**Crystals of space group P4/mbm and their mean nearest-neighbour distance, lattice parameter c and density of states near the Fermi level**

For 9 crystals of space group P4/mbm, the mean nearest-neighbour distance, lattice parameter c and density of states near the Fermi level were calculated with PBE using VASP 6.6.1 and are given below. The column of mean atomic mass is taken from the formulae and does not depend on the calculations.

```
crystal	mean nearest-neighbour distance (Å)	mean atomic mass (u)	c (Å)	DOS within 0.2 eV of the Fermi level (states/eV per atom)
La3Si2	2.91	94.6	4.4409	1.12
Lu2AgGe2	2.72	120.6	4.1837	0.45
La2InCu2	2.88	103.9	3.9310	0.78
Ge2Sn3	3.04	100.3	3.8479	0.49
Ce2InNi2	2.79	102.5	3.6545	1.64
Nb3Ga2	2.59	83.6	3.5190	0.41
Ta3Ga2	2.58	136.5	3.5152	0.33
Ta3B2	2.25	112.9	3.3011	0.28
Hf2AlNi2	2.59	100.3	3.2985	0.67
```

With 1.64 states/eV per atom, the density of states near the Fermi level of Ce2InNi2 is the highest in the table. That of Ta3B2, 0.28 states/eV per atom, is the lowest. A general tendency is observed for the density of states near the Fermi level and the mean nearest-neighbour distance to rise together. The tendency is not followed by Ce2InNi2 and Ge2Sn3. Although the density of states near the Fermi level of Ce2InNi2 is higher (1.64 states/eV per atom against 0.49 states/eV per atom), its mean nearest-neighbour distance is smaller than that of Ge2Sn3 (2.79 Å against 3.04 Å).